For this table I ran GPAW with HSE06@PBE on 9 films that contain selenium and took their band gap and ionisation energy from the output. Before these calculations I had relaxed the crystal structures with PBE.

| crystal | crystal structure | film | band gap (eV) | ionisation energy (eV) |
|---|---|---|---|---|
| BaAg2SnSe4(001) | I222 | 8.6 Å | 1.834 | 5.798 |
| KSbSe2(001) | P2/c | 12.5 Å | 1.681 | 5.312 |
| Ca3Se2S(11-20) | P-6m2 | 4.1 Å | 3.509 | 5.953 |
| Bi2SeO2(101) | I4/mmm | 11.2 Å | 2.060 | 5.141 |
| Zn2TeSe(110) | – | 9 Å, Se at the surface | 2.072 | 5.945 |
| ZnSe(11-20) | wurtzite | 6.1 Å | 3.163 | 6.622 |
| SrAgSeF(100) | P4/nmm | 6.3 Å | 1.432 | 4.318 |
| ZnCd2Se3(100) | I-4m2 | 4.3 Å | 2.760 | 6.304 |
| AlGaSe3(010) | Cc | 13.7 Å | 2.307 | 6.580 |

ZnSe(11-20) comes out on top in ionisation energy at 6.622 eV, while SrAgSeF(100) sits at the bottom with 4.318 eV. There is a loose tendency for crystals with a larger band gap to have a higher ionisation energy too.

I'd point out Ca3Se2S(11-20) and AlGaSe3(010) as a counterexample. Ca3Se2S(11-20) has a band gap of 3.509 eV and AlGaSe3(010) one of 2.307 eV, while their ionisation energies are 5.953 eV and 6.580 eV, so the ionisation energy of Ca3Se2S(11-20) is lower. For the 3 crystals that contain zinc I get a mean ionisation energy of 6.290 eV, against 5.517 eV for all the others.